Silicon interstitials compared by density of states near the Fermi level and defect formation energy

The table below lists the density of states near the Fermi level and defect formation energy of 7 silicon interstitials, all calculated with PBE in VASP.

```
crystal     crystal structure                             defect  DOS within 0.4 eV of the Fermi level (states/eV per atom)  defect formation energy (eV)
Zr3Ti2Si3            P6_3/mcm  Si interstitial, cell of 33 atoms                                                      0.594                          0.37
SiAs2                    Pa-3  Si interstitial, cell of 25 atoms                                                      0.247                          1.83
ZrTiSi2                Pmn2_1  Si interstitial, cell of 33 atoms                                                      0.434                          3.51
Si3C                    P-4m2  Si interstitial, cell of 33 atoms                                                      0.136                          1.89
Ti2PdIrSi4                 Pm  Si interstitial, cell of 33 atoms                                                      0.560                          1.34
ScNbSi2                Pmc2_1  Si interstitial, cell of 33 atoms                                                      0.385                          3.72
Ti2CoNiSi8               Cmmm  Si interstitial, cell of 25 atoms                                                      0.329                          0.02
```

Set side by side, the defect formation energies and densities of states near the Fermi level in the table do not follow each other in any obvious way. Looking at density of states near the Fermi level alone, the Si interstitial in Zr3Ti2Si3 leads with 0.594 states/eV per atom, and the Si interstitial in Si3C trails with 0.136 states/eV per atom.

Energies of the defects, all neutral, are given for atoms exchanged with the pure elements.